Below are 8 crystals that contain aluminium. Their volume per atom and formation energy were calculated using MACE-MPA-0 as implemented in MACE.

| crystal | volume per atom (Å³) | formation energy (eV/atom) |
|---|---|---|
| TaAlO4 (P-4m2) | 10.182 | -2.902 |
| LaNbAlPbO6 (P4/nmm) | 12.625 | -2.698 |
| AlSbO3 (R3m) | 12.103 | -2.184 |
| Al2NiRh (P4/mmm) | 12.804 | -0.867 |
| Al2B2PN3 (Pm) | 9.982 | -0.777 |
| Al2AsP (Pmc2_1) | 22.113 | -0.553 |
| Al3Ni2Cu3 (P-6m2) | 13.241 | -0.289 |
| Al3Co (P-3m1) | 14.046 | -0.174 |

The formation energy ranges from -2.902 eV/atom for TaAlO4 to -0.174 eV/atom for Al3Co. The volume per atom generally follows the formation energy: where one is higher, the other is usually larger. Not every pair fits. Al2B2PN3 has a formation energy of -0.777 eV/atom and LaNbAlPbO6 one of -2.698 eV/atom, yet the volume per atom of Al2B2PN3 (9.982 Å³) is smaller than that of LaNbAlPbO6 (12.625 Å³).